# Calculated Young's modulus and elastic constant C33 of crystals of space group P6_3/mmc

For 13 crystals of space group P6_3/mmc, the Young's modulus and elastic constant C33 were calculated with PBE using VASP, and the results are collected in the following table.

```json
[
  {"crystal": "BaLiPdH3", "Young's modulus (GPa)": 43.66, "C33 (GPa)": 101.51},
  {"crystal": "GaAuO2", "Young's modulus (GPa)": 145.39, "C33 (GPa)": 399.82},
  {"crystal": "In2Cd2O5", "Young's modulus (GPa)": 72.95, "C33 (GPa)": 179.44},
  {"crystal": "TaMoN2", "Young's modulus (GPa)": 581.62, "C33 (GPa)": 773.92},
  {"crystal": "RbLiS", "Young's modulus (GPa)": 43.63, "C33 (GPa)": 43.19},
  {"crystal": "NaMgAs", "Young's modulus (GPa)": 42.65, "C33 (GPa)": 14.06},
  {"crystal": "InCuSe2", "Young's modulus (GPa)": 27.22, "C33 (GPa)": 158.41},
  {"crystal": "ScInO3", "Young's modulus (GPa)": 155.33, "C33 (GPa)": 235.67},
  {"crystal": "C", "Young's modulus (GPa)": 1120.96, "C33 (GPa)": 1291.52},
  {"crystal": "KLiS", "Young's modulus (GPa)": 47.34, "C33 (GPa)": 38.99},
  {"crystal": "Na3As", "Young's modulus (GPa)": 33.72, "C33 (GPa)": 54.32},
  {"crystal": "NbMoN2", "Young's modulus (GPa)": 557.27, "C33 (GPa)": 755.55},
  {"crystal": "BaAgBi", "Young's modulus (GPa)": 52.32, "C33 (GPa)": 41.10}
]
```

The two ends of the range in Young's modulus are marked by C, with 1120.96 GPa, and by InCuSe2, with 27.22 GPa. In these crystals, a higher elastic constant C33 generally goes along with a higher Young's modulus. The trend does not hold for every pair. For InCuSe2 the elastic constant C33 is 158.41 GPa, higher than the 38.99 GPa of KLiS, but the Young's modulus of InCuSe2 is 27.22 GPa, which is lower than the 47.34 GPa found for KLiS.